Calculated with EAM in LAMMPS, the density and volume per atom of 7 crystals of two elements are set out below.

<table>
<tr><th>crystal</th><th>structure</th><th>density (g/cm³)</th><th>volume per atom (Å³)</th></tr>
<tr><td>Pt3Mo</td><td>I4/mmm</td><td>18.42</td><td>15.352</td></tr>
<tr><td>CuAu3</td><td>Cmmm</td><td>17.20</td><td>15.795</td></tr>
<tr><td>Ta3Cu2</td><td>P-3m1</td><td>13.70</td><td>16.241</td></tr>
<tr><td>W3Mo5</td><td>P2/m</td><td>13.53</td><td>15.825</td></tr>
<tr><td>NiPd</td><td>Pmmn</td><td>10.43</td><td>13.145</td></tr>
<tr><td>FeCo</td><td>Fd-3m</td><td>8.44</td><td>11.293</td></tr>
<tr><td>TiAl2</td><td>P-3m1</td><td>3.26</td><td>17.285</td></tr>
</table>

The highest density in the table belongs to Pt3Mo, at 18.42 g/cm³, and the lowest to TiAl2, at 3.26 g/cm³. No clear pattern links the volume per atom to the density in these data. Density, in g/cm³, is 1.6605 times the ratio of the mean atomic mass in u to the volume per atom in Å³.